# Notes on maximum atomic spin moment, density of states near the Fermi level and mean nearest-neighbour distance in crystals of space group I4/mmm that contain oxygen

Table of maximum atomic spin moment, density of states near the Fermi level and mean nearest-neighbour distance, calculated with PBEsol in VASP, covering 8 crystals of space group I4/mmm that contain oxygen.

```json
[
  {"crystal": "Ce2AuO4", "max. spin moment of an atom (μB)": 0.77, "DOS within 0.2 eV of the Fermi level (states/eV per atom)": 1.399, "mean nearest-neighbour distance (Å)": 2.24},
  {"crystal": "Sr2RuS2O2", "max. spin moment of an atom (μB)": 1.13, "DOS within 0.2 eV of the Fermi level (states/eV per atom)": 0.538, "mean nearest-neighbour distance (Å)": 2.34},
  {"crystal": "La2FeO4", "max. spin moment of an atom (μB)": 2.58, "DOS within 0.2 eV of the Fermi level (states/eV per atom)": 0.323, "mean nearest-neighbour distance (Å)": 2.13},
  {"crystal": "Fe4CoO5", "max. spin moment of an atom (μB)": 3.69, "DOS within 0.2 eV of the Fermi level (states/eV per atom)": 0.699, "mean nearest-neighbour distance (Å)": 2.09},
  {"crystal": "Eu2CuO4", "max. spin moment of an atom (μB)": 6.02, "DOS within 0.2 eV of the Fermi level (states/eV per atom)": 1.158, "mean nearest-neighbour distance (Å)": 2.13},
  {"crystal": "Gd2BiO2", "max. spin moment of an atom (μB)": 6.76, "DOS within 0.2 eV of the Fermi level (states/eV per atom)": 0.139, "mean nearest-neighbour distance (Å)": 2.50},
  {"crystal": "Gd2SbO2", "max. spin moment of an atom (μB)": 6.77, "DOS within 0.2 eV of the Fermi level (states/eV per atom)": 0.146, "mean nearest-neighbour distance (Å)": 2.49},
  {"crystal": "Gd2AsO2", "max. spin moment of an atom (μB)": 6.77, "DOS within 0.2 eV of the Fermi level (states/eV per atom)": 0.174, "mean nearest-neighbour distance (Å)": 2.45}
]
```

There is a general tendency here for a larger maximum atomic spin moment to go with a lower density of states near the Fermi level. Compare Eu2CuO4 with Sr2RuS2O2: Eu2CuO4 has the larger maximum atomic spin moment (6.02 μB against 1.13 μB) but the higher density of states near the Fermi level (1.158 states/eV per atom against 0.538 states/eV per atom). Mean maximum atomic spin moment: 6.77 μB for the 3 crystals that contain gadolinium, 2.84 μB for the rest.